# Crystals of space group Amm2 that contain copper: formation energy and lattice parameter b

Below you'll find formation energy and lattice parameter b for 9 crystals of space group Amm2 that contain copper. These are calculated values. I used VASP 6.6.1 with PBE+U.

| crystal | formation energy (eV/atom) | b (Å) |
|---|---|---|
| EuAlCu | −0.199 | 5.74 |
| La3GdCu5As8 | −0.798 | 5.81 |
| Cs3CrCuO4 | −1.501 | 6.62 |
| Na4FeCu3F12 | −2.382 | 8.24 |
| Rb4CoCu3F12 | −2.417 | 8.29 |
| Rb4FeCu3F12 | −2.479 | 8.48 |
| K4FeCu3F12 | −2.496 | 8.38 |
| Rb4MnCu3F12 | −2.516 | 8.37 |
| Rb4Mn3CuF12 | −2.856 | 8.54 |

Rb4Mn3CuF12 has the largest lattice parameter b, at 8.54 Å. EuAlCu has the smallest, at 5.74 Å. Lattice parameter b and formation energy tend to go opposite ways. Where the lattice parameter b is larger, the formation energy is usually lower. The trend breaks for Rb4FeCu3F12 and Rb4MnCu3F12. Their lattice parameters b are 8.48 Å and 8.37 Å, their formation energies −2.479 eV/atom and −2.516 eV/atom. So Rb4FeCu3F12 has the larger lattice parameter b but a higher formation energy. The series Na4FeCu3F12 8.24 Å, K4FeCu3F12 8.38 Å, Rb4FeCu3F12 8.48 Å changes just one element, down a group. The lattice parameter b goes up each time. The 6 crystals that contain fluorine have a mean lattice parameter b of 8.38 Å. The others average 6.06 Å.